For this table we calculated the mean nearest-neighbour distance and density of 14 crystals of four elements, using PET-MAD-S 1.6 as implemented in UPET. Keep in mind that the mean atomic mass comes from the chemical formula, not from the calculations.

```
crystal              mean atomic mass (u)  mean nearest-neighbour distance (Å)  density (g/cm³)
HfNb2VN4 (P-6m2)                    58.91                                 2.17             9.44
Ta2SiSnC4 (P3m1)                    69.59                                 2.03             8.44
GeBi2Te2Se2 (I-4m2)                129.10                                 2.95             6.85
AlGaAg2O4 (P-3m1)                   47.06                                 1.99             6.79
NbAl3Cu3Mo (Pm)                     57.55                                 2.62             6.74
CdHgTeS (P3m1)                     118.16                                 2.64             6.48
TaNbW2S8 (Cmm2)                     74.83                                 2.38             6.42
Sr2ZrHfO6 (Amm2)                    54.09                                 2.17             6.36
Sr2ScTaO6 (P4/mmm)                  49.71                                 2.13             6.22
AlInCdO4 (R3m)                      45.46                                 2.00             6.18
MgPb4Te3Se2 (I-4m2)                139.38                                 2.96             5.82
AlGa2InAs4 (Cm)                     72.62                                 2.48             4.98
Be3Cd3SeS5 (P3m1)                   50.29                                 2.24             4.16
Mg2ZnCdS4 (I-42m)                   44.33                                 2.39             3.28
```

As a rule of thumb for this set, the higher the mean atomic mass, the larger the mean nearest-neighbour distance, with some exceptions. The trend does not hold for Ta2SiSnC4 and Mg2ZnCdS4. Ta2SiSnC4 has a higher mean atomic mass than Mg2ZnCdS4 (69.59 u and 44.33 u). Its mean nearest-neighbour distance of 2.03 Å is still smaller than the 2.39 Å of Mg2ZnCdS4. TaNbW2S8 and NbAl3Cu3Mo form another exception. The mean atomic mass of TaNbW2S8 is 74.83 u and that of NbAl3Cu3Mo is 57.55 u, so TaNbW2S8 has the higher mean atomic mass of the two. Its mean nearest-neighbour distance, however, is smaller: 2.38 Å for TaNbW2S8 against 2.62 Å for NbAl3Cu3Mo.